# Crystals that contain nitrogen compared by volume per atom, formation energy and density

The table below lists the volume per atom, formation energy and density of 9 crystals that contain nitrogen, as calculated with PBEsol in the unnamed code. The mean atomic mass is included for reference. It is derived from the composition, not calculated.

```
crystal       structure  volume per atom (Å³)  formation energy (eV/atom)  mean atomic mass (u)  density (g/cm³)
ZrHf2TaN4          Cmmm                  11.2                      -1.697                 85.65            12.67
Hf2Nb3N5           R-3m                  10.9                      -1.460                 70.57            10.79
Nb3MoN4            Pmm2                  10.3                      -1.078                 53.84             8.70
HfTi2Nb3C3N3         Cm                  10.6                      -1.225                 52.58             8.23
ZrTlCuN2          P-4m2                  17.6                      -0.321                 77.43             7.29
AlGaIn3N5            Cm                  13.5                      -0.362                 51.12             6.30
Ti3CrCN3             Cm                   9.2                      -1.367                 31.20             5.65
YAl2N3           P2_1/m                  10.6                      -1.315                 30.82             4.82
GaAlN2               Cm                  10.9                      -1.025                 31.18             4.74
```

The density ranges from 4.74 g/cm³ for GaAlN2 to 12.67 g/cm³ for ZrHf2TaN4. Crystals with a higher mean atomic mass tend, on the whole, to have a higher density as well.

The tendency does not hold for ZrTlCuN2 and Nb3MoN4. With a mean atomic mass of 77.43 u, ZrTlCuN2 exceeds Nb3MoN4 (53.84 u) in this respect, but its density of 7.29 g/cm³ is lower than that of Nb3MoN4, which is 8.70 g/cm³. The density of ZrTlCuN2 is below that of Nb3MoN4 even though its atoms are heavier. This follows from the volume per atom, which is 17.6 Å³ for ZrTlCuN2 and 10.3 Å³ for Nb3MoN4. Separating the 3 crystals that contain hafnium from the others gives mean density values of 10.56 g/cm³ and 6.25 g/cm³ respectively.